### Point defects in crystals that contain hafnium: calculated outward shift of the neighbours and defect formation energy

Here we give the outward shift of the neighbours and defect formation energy for 10 point defects in crystals that contain hafnium. These are calculated values, obtained with PET-OMat-S in UPET.

| crystal | crystal structure | defect | mean outward shift of neighbours (Å) | defect formation energy (eV) |
|---|---|---|---|---|
| ZrHfSe4 | – | Hf vacancy, sheet, cell of 23 atoms | -0.130 | 6.4 |
| HfTa2Si6 | C222 | Si vacancy (10-fold site), cell of 35 atoms | -0.014 | 1.8 |
| ZrHfCN | R3m | N-on-C antisite, cell of 28 atoms | 0.013 | -1.6 |
| HfTaNbC3 | I4mm | Nb vacancy, cell of 29 atoms | 0.049 | 4.6 |
| ZrHf6TiC2N6 | Pm | C vacancy (site 1 of 2), cell of 31 atoms | 0.059 | 2.0 |
| HfTi2CN2 | Imm2 | N vacancy (site 2 of 2), cell of 29 atoms | 0.072 | 2.8 |
| HfTi3N4 | P4/mmm | Ti vacancy (site 1 of 2), cell of 31 atoms | 0.075 | 2.8 |
| ZrHf3C3N | Pmmm | C vacancy (next to 4 Hf and 2 Zr), cell of 31 atoms | 0.081 | 1.7 |
| Hf2Ti4C3N3 | Cm | C vacancy (site 3 of 3), cell of 23 atoms | 0.096 | 1.2 |
| Zr2Hf3C2N3 | Cm | Hf vacancy (site 3 of 3), cell of 29 atoms | 0.118 | 4.2 |

Of all the crystals in the table, the Hf vacancy in ZrHfSe4 has the highest defect formation energy (6.4 eV) and the N-on-C antisite in ZrHfCN has the lowest defect formation energy (-1.6 eV). We see no consistent pattern linking defect formation energy to outward shift of the neighbours among these crystals. The defects are neutral, and their energies are for atoms exchanged with the pure elements.